I calculated the effective hole mass and minimum direct gap of 13 crystals that contain germanium with SCAN. The program used was VASP. The results are collected in the table. The atomic positions and cells were relaxed with rev-vdW-DF2 beforehand. The mean atomic mass column was not calculated. It comes from the formula of each crystal.

```
crystal      structure  hole mass (mₑ)  mean atomic mass (u)  minimum direct gap (eV)
GeSnO2          P2_1/m            0.59                  55.8                     2.13
GeSnO2          Pmc2_1            0.55                  55.8                     1.90
ZnGeSn2O4           Cm            2.45                  54.9                     1.40
GeSnS2          Pmc2_1            0.56                  63.9                     1.37
GeSnS2          P2_1/m            0.42                  63.9                     1.11
GeSnSe2         Pmc2_1            0.36                  87.3                     1.10
GeSnSe2         P2_1/m            0.24                  87.3                     0.95
ScGe2SbSe5        P3m1            0.51                  78.5                     0.75
GaGe2BiS5         P3m1            0.39                  64.9                     0.71
Ge3SnTeSe3          Pm            0.24                  87.6                     0.59
GeSb2Te2Se2        R3m            0.93                 104.2                     0.41
ScGe2SbTe5        P3m1            0.10                 105.6                     0.37
Ge2BiSbTe5        P3m1            0.04                 123.8                     0.31
```

- Most crystals with a larger minimum direct gap show a lower mean atomic mass. This does not have to hold for every pair.
- The trend does not hold for GeSnSe2 (Pmc2_1) and GaGe2BiS5. GeSnSe2 (Pmc2_1) has a minimum direct gap of 1.10 eV, while GaGe2BiS5 has 0.71 eV. However, GeSnSe2 (Pmc2_1) has a mean atomic mass of 87.3 u, which is higher than the 64.9 u of GaGe2BiS5.
- A mean minimum direct gap of 1.81 eV is found for the 3 crystals that contain oxygen. The remaining crystals give a mean of 0.77 eV.
- GeSnO2 (P2_1/m) has a minimum direct gap of 2.13 eV. This is the largest minimum direct gap in the table. Ge2BiSbTe5 has the smallest minimum direct gap, at 0.31 eV.